Calculated maximum atomic spin moment and work function of films that contain cobalt

For 10 films that contain cobalt, we calculated the maximum atomic spin moment and work function with WC, using GPAW. The results are collected in the table below. The geometries were taken from a preceding relaxation with PBEsol.

```
crystal          crystal structure                     film  max. spin moment of an atom (μB)  work function (eV)
Co10B3C2(101)                    –    8 Å, C at the surface                              1.15               4.618
Co2B(101)                        –    8 Å, B at the surface                              1.22               4.803
AlInCo4Cu2(001)                  –   8 Å, In at the surface                              1.45               4.401
CoNi(10-10)                   R-3m                    5.6 Å                              1.83               4.811
Co3AgPd(001)                     –   8 Å, Ag at the surface                              1.84               4.276
Co3NiPd(001)                     –   8 Å, Ni at the surface                              1.87               4.565
Co3Pd2(001)                      –   8 Å, Pd at the surface                              1.94               4.495
FeCoB(010)                    Ima2                    5.0 Å                              2.48               3.454
TiCoO3(0001)                   R-3                    9.2 Å                              2.51               4.720
FeCo(110)                        –  10 Å, Co at the surface                              2.81               4.954
```

For these crystals, knowing the work function says little about the maximum atomic spin moment. Although the work function of Co10B3C2(101) (4.618 eV) is close to that of Co3NiPd(001) (4.565 eV), their maximum atomic spin moments differ clearly, at 1.15 μB and 1.87 μB.